# Computed band gaps of crystals that contain oxygen

For 11 crystals that contain oxygen, we calculated band gaps with PBE as implemented in VASP 6.6.1, and the results are collected below. Before these calculations, the crystal structures were relaxed with a different method, PBEsol. Unlike the other columns, the mean atomic mass needs no calculation, since the formula fixes it. Measured band gaps are usually larger than those from PBE.

| crystal | structure | band gap (eV) | mean atomic mass (u) |
|---|---|---|---|
| ZrSi2O6 | C222 | 5.103 | 27.04 |
| Ta2O5 | C2/c | 3.200 | 63.13 |
| LaLuIn2O6 | R32 | 2.754 | 63.95 |
| TaVAl2O8 | Cm | 2.264 | 34.49 |
| BaSr2Ti3O9 | P-3m1 | 1.840 | 40.01 |
| SiGe2SnO8 | Cmm2 | 1.798 | 35.00 |
| NaLaSn2O6 | P4/mmm | 1.722 | 49.53 |
| Ca2In2O5 | Pmm2 | 1.345 | 43.31 |
| TaNbO5 | I4mm | 1.316 | 50.55 |
| HfMoO5 | I4mm | 0.998 | 50.63 |
| TaFeGe2O6 | P4/mmm | 0.000 | 47.80 |

Sorting the table by band gap does not bring the mean atomic mass into any clear order. The largest band gap in the table belongs to ZrSi2O6 (5.103 eV), the smallest to TaFeGe2O6 (0.000 eV).